The table lists the maximum gap near the Fermi level and substitution energy of 13 nitrogen-doped crystals that contain sulfur, calculated with r2SCAN in the unnamed plane-wave code.

```
crystal     crystal structure                                                               defect  max. gap near the Fermi level (eV)  substitution energy (eV)
Al2CS                     R3m  N-doped, −3.6% biaxial strain in the (0001) plane, cell of 28 atoms                               1.224                     -1.84
Cu2GeSe2S              Cmc2_1                                            N-doped, cell of 36 atoms                               0.354                      1.41
Cu2GeTeS2                Imm2                                            N-doped, cell of 30 atoms                               0.433                      2.22
CsFeS2                   Immm                                            N-doped, cell of 32 atoms                               0.639                      2.52
CdCu2SnS4               I-42m                                            N-doped, cell of 32 atoms                               0.322                      2.58
ZnGa2S4                   I-4                                            N-doped, cell of 35 atoms                               1.734                      2.71
In5AgSe4S4              P-42m                                            N-doped, cell of 28 atoms                               0.374                      3.15
In4SeS3                    Pm                                            N-doped, cell of 32 atoms                               1.529                      3.24
Zn3Hg2S5                  R3m                                            N-doped, cell of 30 atoms                               0.801                      3.47
Zn2Cd2SeS3               P3m1                                            N-doped, cell of 32 atoms                               1.294                      3.74
MgCdSeS                  Pmm2                                            N-doped, cell of 32 atoms                               2.000                      4.06
Na4SeSO8                 F222                                            N-doped, cell of 28 atoms                               2.489                      4.80
Na2SO4                   Fddd                                            N-doped, cell of 28 atoms                               3.520                      4.96
```

The maximum gap near the Fermi level mostly rises with the substitution energy: a higher substitution energy tends to mean a larger maximum gap near the Fermi level. Compare N-doped CdCu2SnS4 with N-doped Al2CS: substitution energy 2.58 eV against -1.84 eV, maximum gap near the Fermi level 0.322 eV against 1.224 eV. The substitution energy of N-doped CdCu2SnS4 is higher, and still its maximum gap near the Fermi level is smaller. Of all entries, N-doped Na2SO4 has the highest substitution energy (4.96 eV) and N-doped Al2CS the lowest (-1.84 eV).

Each defect is neutral, and its energy counts atoms as exchanged with the pure elements.